Listed below are 10 crystals that contain titanium with their basal-plane product of resistivity and mean free path and minimum optical phonon frequency. All values were calculated with r2SCAN, using the unnamed code.

```
crystal,structure,basal-plane product of resistivity and mean free path (×10⁻¹⁶ Ω m²),min. optical phonon at Γ (cm⁻¹)
Ti2Cu,I4/mmm,15.3,165
TiAl2Cu,P3m1,11.6,75
TiNbSi,P3m1,10.1,196
TiTaAlRu,P4mm,7.0,125
Ti2MoN3,I4/mmm,5.1,51
HfTiC2,R-3m,26.2,194
TiTaW2,P4/mmm,4.9,114
ZrTiC2,R-3m,28.7,212
TiMoC,I-4m2,17.3,155
TiTaN2,P-6m2,17.4,173
```

- The lowest minimum optical phonon frequency is that of Ti2MoN3, 51 cm⁻¹. The highest is that of ZrTiC2, 212 cm⁻¹.
- A larger basal-plane product of resistivity and mean free path tends to go with a higher minimum optical phonon frequency, though not in every case.
- Not every pair follows the tendency. TiMoC has a larger basal-plane product of resistivity and mean free path than TiNbSi (17.3 ×10⁻¹⁶ Ω m² and 10.1 ×10⁻¹⁶ Ω m²), but its minimum optical phonon frequency is lower (155 cm⁻¹ and 196 cm⁻¹).
- Among the crystals, the 3 that contain carbon average 187 cm⁻¹ in minimum optical phonon frequency. The others average 128 cm⁻¹.